The table below lists the effective electron mass and ionisation energy of 11 single layers. All values were calculated with r2SCAN+rVV10 in VASP. Lattice and atomic positions were taken from an earlier relaxation carried out with PBEsol.

```
crystal   electron mass (mₑ)  ionisation energy (eV)
ZrSnS4                   0.8                    6.90
ZrPtS4                   0.7                    6.32
ZrSn2S6                  0.7                    6.92
GaS                      0.6                    6.58
B2CS                     0.5                    4.93
GaTe                     0.3                    5.56
BiSbS3                   0.2                    6.06
GaSe                     0.2                    6.14
BiSbSe3                  0.1                    5.74
BiSbTe3                  0.1                    5.28
Bi5SbTe9                 0.1                    5.42
```

The effective electron mass and the ionisation energy move mostly in the same direction: a larger effective electron mass usually goes with a higher ionisation energy. B2CS and BiSbSe3 go against this tendency: B2CS has the larger effective electron mass (0.5 mₑ against 0.1 mₑ), yet its ionisation energy is lower, 4.93 eV against 5.74 eV. Averaged over the 3 crystals that contain zirconium, the ionisation energy is 6.71 eV, and over the remaining ones it is 5.71 eV.